Computed effective hole mass, effective electron mass and density of crystals of space group P3m1 that contain selenium

The effective hole mass, effective electron mass and density shown here were obtained from PBEsol calculations in GPAW for 10 crystals of space group P3m1 that contain selenium. Calculations like these said nothing about whether the crystals can all be made. Some of them have never been more than paper structures.

| crystal | hole mass (mₑ) | electron mass (mₑ) | density (g/cm³) |
|---|---|---|---|
| Mg4TeSeS2 | 0.47 | 0.2 | 2.957 |
| Mg2Zn2SeS3 | 0.60 | 0.2 | 3.397 |
| MgCdSeS | 0.48 | 0.2 | 4.062 |
| Zn8SeS7 | 0.42 | 0.2 | 4.376 |
| Zn3CdSeS3 | 0.35 | 0.1 | 4.718 |
| MgCd3SeS3 | 0.37 | 0.1 | 4.468 |
| NaSbTeSe | 0.08 | 0.1 | 4.357 |
| Cd8SeS7 | 0.36 | 0.1 | 4.990 |
| BeCd2TeSe2 | 0.23 | 0.1 | 5.539 |
| MgCd5Te3Se3 | 0.18 | 0.1 | 5.449 |

When the crystals were compared, those with a higher density mostly had a smaller effective electron mass. Zn8SeS7 and NaSbTeSe went against this. With 4.376 g/cm³, Zn8SeS7 had a higher density than NaSbTeSe, which had 4.357 g/cm³. Even so, the effective electron mass of Zn8SeS7, 0.2 mₑ, was larger than that of NaSbTeSe, 0.1 mₑ. At the top end, the density of BeCd2TeSe2 was 5.539 g/cm³. At the bottom end was Mg4TeSeS2, with a density of 2.957 g/cm³. With a density of 4.376 g/cm³, Zn8SeS7 was almost level with NaSbTeSe, which had 4.357 g/cm³. The effective electron mass of the two, however, was 0.2 mₑ and 0.1 mₑ, a clear difference. Splitting the table into the 6 crystals that contain cadmium and the rest gave a mean density of 4.871 g/cm³ for the first group and 3.772 g/cm³ for the second.